# Crystals that contain strontium: calculated mean nearest-neighbour distance, elastic constant C13 and elastic constant C11

The mean nearest-neighbour distance, elastic constant C13 and elastic constant C11 given here for 14 crystals that contain strontium are results of PBE calculations run in CP2K 2026.2.

```
crystal             mean nearest-neighbour distance (Å)  C13 (GPa)  C11 (GPa)
SrHgTe2 (R-3m)                                     3.19      28.28         41
SrSi2 (P6/mmm)                                     2.70      29.88         44
SrIn2Si2 (I4/mmm)                                  2.80      34.63         62
SrLi2Si2 (I4/mmm)                                  2.67      19.45         76
Sr2AsH (P4/mmm)                                    2.74       5.52         79
Sr4Sb2O (I4/mmm)                                   2.88      21.60         85
SrGa2Pd2 (I4/mmm)                                  2.73      63.59         86
BaSrF4 (R-3m)                                      2.59      39.81         91
BaSrZn2Ge2 (P-6m2)                                 2.86      13.92         95
SrSi2 (CdI2 type)                                  2.68      27.79        125
SrAs2O6 (P-31m)                                    1.96      43.77        244
Sr2NbSbO6 (P4/mmm)                                 2.23      53.33        245
Sr2TiPbO6 (P4/mmm)                                 2.17      64.33        247
BaSrHf2O6 (I-42m)                                  2.23      89.39        269
```

The highest elastic constant C11 in the table belongs to BaSrHf2O6, at 269 GPa, and the lowest to SrHgTe2, at 41 GPa. Crystals with a higher elastic constant C11 tend to have a smaller mean nearest-neighbour distance. BaSrZn2Ge2 has a higher elastic constant C11 than SrLi2Si2, 95 GPa against 76 GPa. Its mean nearest-neighbour distance is nevertheless larger, 2.86 Å against 2.67 Å. Crystals that contain oxygen, 5 in number, have a mean elastic constant C11 of 218 GPa, while the rest average 78 GPa.